**Films with (110) faces that contain sulfur compared by ionisation energy, electron affinity and band gap**

Below are ionisation energy, electron affinity and band gap of 7 films with (110) faces that contain sulfur, calculated with r2SCAN using VASP 6.6.1. Geometries come from an earlier relaxation with PBE.

```
crystal        crystal structure                    film  ionisation energy (eV)  electron affinity (eV)  band gap (eV)
CuInS2(110)                I-42d                   5.9 Å                     5.3                   4.194           1.15
Cd5Te3S2(110)                  –  12 Å, S at the surface                     5.6                   4.455           1.19
AlCuS2(110)                I-42d                   9.4 Å                     5.7                   3.970           1.72
CdS(110)             zinc blende                  16.7 Å                     6.3                   4.481           1.78
ZnS(110)             zinc blende                   5.8 Å                     6.3                   3.389           2.91
TiSnS4(110)                 Imma                   7.6 Å                     6.4                   5.599           0.84
CdBiS2Br(110)               C2/m                   7.8 Å                     6.5                   4.154           2.33
```

At 2.91 eV, the band gap of ZnS(110) is the largest here. The band gap of TiSnS4(110), 0.84 eV, is the smallest. A larger band gap usually goes with a smaller electron affinity. CdS(110) breaks the pattern relative to CuInS2(110), with a larger band gap (1.78 eV vs 1.15 eV) but a larger electron affinity (4.481 eV vs 4.194 eV).